Static permittivity, density and formation energy for a set of crystals that contain silver

Here 10 crystals that contain silver are compared by their static permittivity, density and formation energy, each value calculated with PBEsol as implemented in VASP.

```
crystal             static relative permittivity  density (g/cm³)  formation energy (eV/atom)
GaAgO2 (P6_3/mmc)                           11.3             7.29                     -1.3277
CuAg2C3S3N3 (Cm)                             5.9             3.18                      0.2232
LiNbAg2S4 (P-42m)                            5.0             3.51                     -0.7046
NaAgCl2 (R-3m)                               8.7             3.98                     -1.1190
KAlAgF5 (Pmmm)                               9.0             3.74                     -2.7161
Li5AgI6 (P31m)                               5.2             3.90                     -1.1983
Sc2CuAgO4 (P-6m2)                           13.4             5.16                     -2.3927
MgAgBO3 (P6_3/mmc)                          10.4             5.05                     -1.9527
AgNbO3 (R3c)                                63.4             6.88                     -1.9332
Zn2GaAgS4 (I-42m)                            9.6             4.52                     -0.6629
```

The static permittivity ranges from 5.0 for LiNbAg2S4 up to 63.4 for AgNbO3. As a rule, though not without exceptions, a higher density goes together with a higher static permittivity in this table. Against the tendency, GaAgO2 combines a higher density than Sc2CuAgO4 (7.29 g/cm³ against 5.16 g/cm³) with a static permittivity that is lower (11.3 against 13.4). The 4 crystals that contain oxygen have a mean static permittivity of 24.6. The others average 7.2.